Here you find 8 selenium vacancies in crystals that contain selenium, each with its outward shift of the neighbours, density of states near the Fermi level and maximum shift of a host atom. These numbers come from PBE+D3(BJ) calculations run in VASP.

| crystal | crystal structure | defect | mean outward shift of neighbours (Å) | DOS within 0.4 eV of the Fermi level (states/eV per atom) | max. shift of a host atom (Å) |
|---|---|---|---|---|---|
| VWSe4 | P-6m2 | Se vacancy (next to 3 W), cell of 23 atoms | -0.068 | 0.3 | 0.1 |
| PtSe2 | CdI2 type | Se vacancy, cell of 26 atoms | 0.017 | 0.3 | 0.1 |
| NbFeSe4 | P-6m2 | Se vacancy (next to 3 Nb), cell of 23 atoms | 0.145 | 0.6 | 0.3 |
| LiTi3Se6 | P-3m1 | Se vacancy (site 1 of 3), cell of 29 atoms | 0.285 | 0.5 | 0.3 |
| HfTi4Se10 | P-3m1 | Se vacancy (site 4 of 5), cell of 44 atoms | 0.294 | 0.4 | 0.3 |
| NbSe2 | P6_3/mmc | Se vacancy (site 1 of 2), cell of 35 atoms | 0.303 | 0.6 | 0.3 |
| ZrTiSe4 | P2/m | Se vacancy (next to 1 Ti and 2 Zr), cell of 23 atoms | 0.302 | 0.4 | 0.4 |
| TaSnSe4 | P2/m | Se vacancy (next to 1 Sn and 2 Ta), cell of 23 atoms | 0.354 | 0.4 | 0.5 |

The Se vacancy in TaSnSe4 has the largest outward shift of the neighbours of all entries (0.354 Å), while the Se vacancy in VWSe4 has the smallest (-0.068 Å). In most cases, the crystal with the larger maximum shift of a host atom also has the larger outward shift of the neighbours. This does not hold for the Se vacancy in ZrTiSe4 and the Se vacancy in NbSe2. The maximum shift of a host atom of the Se vacancy in ZrTiSe4 is larger (0.4 Å against 0.3 Å), but its outward shift of the neighbours of 0.302 Å is smaller than the 0.303 Å of the Se vacancy in NbSe2. Among the entries, 3 crystals contain titanium. Their outward shift of the neighbours averages 0.294 Å, and that of the other crystals 0.150 Å.